## Defect formation energy, maximum gap near the Fermi level, maximum atomic spin moment and maximum shift of a host atom of point defects in crystals that contain magnesium

For 8 point defects in crystals that contain magnesium we now have defect formation energy, maximum gap near the Fermi level, maximum atomic spin moment and maximum shift of a host atom, calculated at the PBEsol level in VASP. They are all in the table.

```
crystal    crystal structure                                                                defect  defect formation energy (eV)  max. gap near the Fermi level (eV)  max. spin moment of an atom (μB)  max. shift of a host atom (Å)
Mg3CdF8                 Pmmm                            Mg vacancy (site 3 of 3), cell of 35 atoms                         12.44                               4.831                              0.23                           0.29
Mg3FeF8                 Cmmm                             F vacancy (site 3 of 3), cell of 23 atoms                          5.83                               0.913                              3.57                           0.29
MgF2                P4_2/mnm  F vacancy, −2.4% biaxial strain in the (001) plane, cell of 23 atoms                          1.49                               4.801                              0.04                           0.03
CaMg2I6                    –                     I vacancy (next to 3 Mg), sheet, cell of 26 atoms                          3.46                               2.364                              0.05                           0.20
MgTi2CdO6                 R3                            Ti vacancy (site 2 of 2), cell of 39 atoms                         15.05                               2.810                              0.54                           0.40
Mg3Te2Se               I-4m2                           Mg vacancy (next to 4 Te), cell of 29 atoms                          3.93                               1.634                              0.21                           0.39
MgCr2O4             I4_1/amd                                          Mg vacancy, cell of 27 atoms                          5.03                               1.321                              2.59                           0.08
MgZnO2                    Cm                            Mg vacancy (site 1 of 3), cell of 23 atoms                          8.31                               1.898                              0.34                           0.36
```

Of all crystals in the table, the Ti vacancy in MgTi2CdO6 has the highest defect formation energy (15.05 eV) and the F vacancy in MgF2 the lowest defect formation energy (1.49 eV). Maximum shift of a host atom and defect formation energy tend to go up together here: where the maximum shift of a host atom is larger, the defect formation energy is mostly higher as well. Not every pair follows it. For the Mg vacancy in Mg3Te2Se the maximum shift of a host atom is 0.39 Å and for the Mg vacancy in Mg3CdF8 it is 0.29 Å, but the defect formation energy of the Mg vacancy in Mg3Te2Se (3.93 eV) is lower than that of the Mg vacancy in Mg3CdF8 (12.44 eV). Among the crystals, 3 contain oxygen. Their mean defect formation energy is 9.46 eV, against 5.43 eV for the remaining ones. Defect energies are for neutral defects, with atoms exchanged with the pure elements.